For 10 crystals of space group I-43m, the band gap on the k-point mesh and net spin moment per atom were calculated with r2SCAN in VASP 6.6.1. The results are listed in the table below. The crystal structures were relaxed beforehand with PBE+U. Gaps under 0.1 eV are given as zero. The mean atomic mass is not a calculated result. It follows directly from the chemical formula.

```
crystal     gap on the k-point mesh (eV)  net moment per atom (μB)  mean atomic mass (u)
Ni3As4O6F6                          2.38                      0.10                    36
VAg3O3                              2.14                      0.00                    60
Ni3Bi4O6F6                          1.94                      0.10                    64
Mg3Cr4O6F6                          1.76                      0.63                    26
Co3As4O6F6                          1.45                      0.16                    36
Mn3P4O6F6                           1.12                      0.26                    26
Mn3As4O6F6                          0.79                      0.26                    35
Sr4V6WO16                           0.52                      0.44                    41
Ba4V7O16                            0.00                      0.41                    43
Fe3Sb4O6F6                          0.00                      0.64                    46
```

The net spin moment per atom is largest for Fe3Sb4O6F6 (0.64 μB) and smallest for VAg3O3 (0.00 μB). With some exceptions, the crystals with larger band gaps on the k-point mesh are those with smaller net spin moments per atom. Compare Mg3Cr4O6F6 (band gap on the k-point mesh 1.76 eV, net spin moment per atom 0.63 μB) with Mn3As4O6F6 (band gap on the k-point mesh 0.79 eV, net spin moment per atom 0.26 μB). The band gap on the k-point mesh is larger for Mg3Cr4O6F6, but the net spin moment per atom is larger, contrary to the tendency.

A calculated result does not establish that a crystal can be made, and some of the crystals considered here exist only on paper.